The substitution energy, distance to the site's neighbours and density of states near the Fermi level of 6 point defects in crystals that contain gallium were calculated with LDA. The program was VASP 6.6.1. The results are in the table.

\begin{tabular}{lrrrrr}
\hline
crystal & crystal structure & defect & substitution energy (eV) & mean distance to neighbours (Å) & DOS within 0.4 eV of the Fermi level (states/eV per atom) \\
\hline
BaMg14Ga & Amm2 & Cd-doped, cell of 32 atoms & -0.231 & 3.142 & 0.47 \\
Ga2InSbAs2 & P3m1 & Bi-doped, cell of 24 atoms & 0.472 & 2.652 & 0.06 \\
GaInSb2 & R3m & As-doped, cell of 28 atoms & -0.036 & 2.554 & 0.06 \\
GaInSbAs & P3m1 & Si-doped, cell of 36 atoms & 0.462 & 2.495 & 0.13 \\
Ga3Sb2As & P3m1 & Ge-doped, +3\% biaxial strain in the (0001) plane, cell of 24 atoms & 0.583 & 2.454 & 0.15 \\
Al5GaPN5 & P3m1 & Hg-doped, cell of 36 atoms & 4.186 & 2.244 & 0.03 \\
\hline
\end{tabular}

The distance to the site's neighbours and the substitution energy mostly move in opposite ways. A crystal with a larger distance to the site's neighbours usually has a lower substitution energy. Compare Bi-doped Ga2InSbAs2 and As-doped GaInSb2. The distance to the site's neighbours is larger for Bi-doped Ga2InSbAs2, 2.652 Å against 2.554 Å. Still, the substitution energy of Bi-doped Ga2InSbAs2 is higher, 0.472 eV against -0.036 eV. Cd-doped BaMg14Ga has the largest distance to the site's neighbours in the table, 3.142 Å. The smallest distance to the site's neighbours belongs to Hg-doped Al5GaPN5, with 2.244 Å.